r2SCAN calculations with VASP were performed for 8 films with (11-20) faces, and the resulting surface energy, electron affinity and minimum direct gap are given in the table.

| crystal | crystal structure | film | surface energy (J/m²) | electron affinity (eV) | minimum direct gap (eV) |
|---|---|---|---|---|---|
| ZnHgSeS(11-20) | R3m | 8.1 Å | 0.19 | 4.4 | 1.55 |
| KBrO3(11-20) | R3m | 17.8 Å | 0.20 | 2.3 | 4.35 |
| SnPbSe2(11-20) | R-3m | 8.7 Å | 0.22 | 3.5 | 1.20 |
| ZnHgSe2(11-20) | R3m | 8.3 Å | 0.23 | 4.4 | 1.41 |
| In5Sb2AsP2(11-20) | R3m | 6.5 Å | 0.53 | 4.4 | 0.84 |
| AlGa4As5(11-20) | R3m | 8.0 Å | 0.74 | 4.0 | 1.75 |
| AlInP2(11-20) | R3m | 8.0 Å | 0.79 | 4.0 | 1.98 |
| ScAlN2(11-20) | P3m1 | 6.7 Å | 1.58 | 1.9 | 2.62 |

Crystals with a larger electron affinity tend to show a smaller minimum direct gap. An exception is provided by ZnHgSeS(11-20) and SnPbSe2(11-20): ZnHgSeS(11-20) has the larger electron affinity (4.4 eV against 3.5 eV), yet its minimum direct gap is larger (1.55 eV against 1.20 eV).